The table below gives the volume per atom and density of 13 crystals of two elements, calculated with r2SCAN+rVV10 in VASP 6.6.1. The mean atomic mass is not a calculated result but follows from the formula.

\begin{tabular}{lrrr}
\hline
crystal & mean atomic mass (u) & volume per atom (Å³) & density (g/cm³) \\
\hline
RuB2 (Pmmn) & 41 & 8.945 & 7.59 \\
Li2O (Pn-3m) & 10 & 11.810 & 1.40 \\
ZrN (NiAs type) & 53 & 12.492 & 6.99 \\
In2O3 (R-3c) & 56 & 12.726 & 7.25 \\
TiSi (Cmmm) & 38 & 14.323 & 4.40 \\
TaPd3 (I4/mmm) & 125 & 15.123 & 13.73 \\
NiAg3 (Cu3Au type) & 96 & 15.324 & 10.36 \\
SnO (Pbcm) & 67 & 17.694 & 6.32 \\
ZnSe (P4/nmm) & 72 & 22.215 & 5.39 \\
ReTe2 (Pa-3) & 147 & 23.012 & 10.62 \\
SnAs (rock salt) & 97 & 23.521 & 6.83 \\
In6Se7 (P2\_1/m) & 96 & 25.826 & 6.14 \\
YTl3 (Cu3Au type) & 176 & 26.054 & 11.19 \\
\hline
\end{tabular}

- Crystals with a higher mean atomic mass tend to have a larger volume per atom as well.
- The tendency does not hold for TaPd3 and ZnSe. Here the crystal with the higher mean atomic mass, TaPd3 (125 u against 72 u), has the smaller volume per atom (15.123 Å³ against 22.215 Å³).
- The comparison of ZrN with TiSi gives a further exception. The mean atomic mass is 53 u for ZrN and 38 u for TiSi, so ZrN has the higher mean atomic mass, yet its volume per atom of 12.492 Å³ is smaller than the value of 14.323 Å³ for TiSi.
- With mean atomic masses of 96 u and 97 u, NiAg3 and SnAs are hardly distinguishable by mean atomic mass, yet the volume per atom is 15.324 Å³ for the one and 23.521 Å³ for the other.